For 11 crystals of space group I-42m I give here the mean nearest-neighbour distance, elastic constant C11 and elastic constant C33. The values come from my own calculations with r2SCAN, run in the unnamed plane-wave code.

| crystal | mean nearest-neighbour distance (Å) | C11 (GPa) | C33 (GPa) |
|---|---|---|---|
| Au2HgSiTe4 | 2.6441 | 66.21 | 61.12 |
| In2HgTe4 | 2.8282 | 39.42 | 36.56 |
| GaCd2CuS4 | 2.3632 | 87.20 | 96.71 |
| AlCu2AgTe4 | 2.5904 | 60.49 | 63.24 |
| TaCu3S4 | 2.2945 | 108.41 | 108.12 |
| Zn2AlAgTe4 | 2.6559 | 67.07 | 66.45 |
| Cu2HgSiTe4 | 2.5962 | 74.59 | 71.48 |
| Ag2HgSiTe4 | 2.6433 | 56.51 | 55.67 |
| Ga2HgTe4 | 2.6834 | 50.99 | 41.45 |
| ZnGa2SiAs4 | 2.3994 | 119.97 | 117.69 |
| Ca2AlAgTe4 | 2.7685 | 36.39 | 48.14 |

The largest mean nearest-neighbour distance in the table belongs to In2HgTe4 (2.8282 Å), the smallest to TaCu3S4 (2.2945 Å). A higher elastic constant C33 mostly goes with a smaller mean nearest-neighbour distance in this table. Compare Zn2AlAgTe4 and Ag2HgSiTe4. Although the elastic constant C33 of Zn2AlAgTe4 (66.45 GPa) is higher than that of Ag2HgSiTe4 (55.67 GPa), the mean nearest-neighbour distance of Zn2AlAgTe4 (2.6559 Å) is larger than that of Ag2HgSiTe4 (2.6433 Å). In the series Cu2HgSiTe4 2.5962 Å, Ag2HgSiTe4 2.6433 Å, Au2HgSiTe4 2.6441 Å a single element is replaced by the next one down its group each time, and each replacement raises the mean nearest-neighbour distance.